# Calculated formation energy, density, mean nearest-neighbour distance and band gap of crystals of space group R-3

We calculated the formation energy, density, mean nearest-neighbour distance and band gap of 16 crystals of space group R-3 with PBEsol, using Quantum ESPRESSO 7.5, and collected the results in the table.

| crystal | formation energy (eV/atom) | density (g/cm³) | mean nearest-neighbour distance (Å) | band gap (eV) |
|---|---|---|---|---|
| La2ScAlO6 | -3.50 | 6.247 | 2.02 | 4.39 |
| La2AlInO6 | -2.96 | 6.955 | 2.03 | 4.19 |
| Ba8ZrHfO12 | -2.94 | 6.545 | 2.35 | 3.14 |
| Na2TaNbO6 | -2.64 | 5.822 | 2.06 | 2.32 |
| GaInF6 | -2.58 | 4.671 | 1.92 | 4.51 |
| ScAlBi2O6 | -2.28 | 8.095 | 2.03 | 2.59 |
| MgGeO3 | -2.24 | 4.908 | 1.90 | 3.93 |
| Na2MoSiO6 | -2.23 | 4.460 | 1.93 | 1.55 |
| TaNbAg2O6 | -1.96 | 8.179 | 2.06 | 1.41 |
| TaPb2BiO6 | -1.78 | 10.047 | 2.14 | 1.90 |
| Zr3CN | -1.15 | 6.834 | 2.27 | 0.00 |
| MgSiS3 | -0.91 | 2.803 | 2.34 | 1.51 |
| K6InAuS4 | -0.82 | 2.831 | 2.79 | 0.77 |
| Mo6PbS8 | -0.77 | 6.323 | 2.42 | 0.00 |
| Na6InAuS4 | -0.74 | 3.246 | 2.61 | 0.93 |
| Li2NbBiSe6 | -0.50 | 5.929 | 2.60 | 0.00 |

Where the formation energy is higher, the band gap is usually smaller. Not every pair follows this. For MgGeO3 and Na2TaNbO6 the formation energy is -2.24 eV/atom and -2.64 eV/atom, and the band gap is 3.93 eV and 2.32 eV, so MgGeO3 has the higher formation energy but the larger band gap.

Measured band gaps are usually larger than those calculated with PBEsol.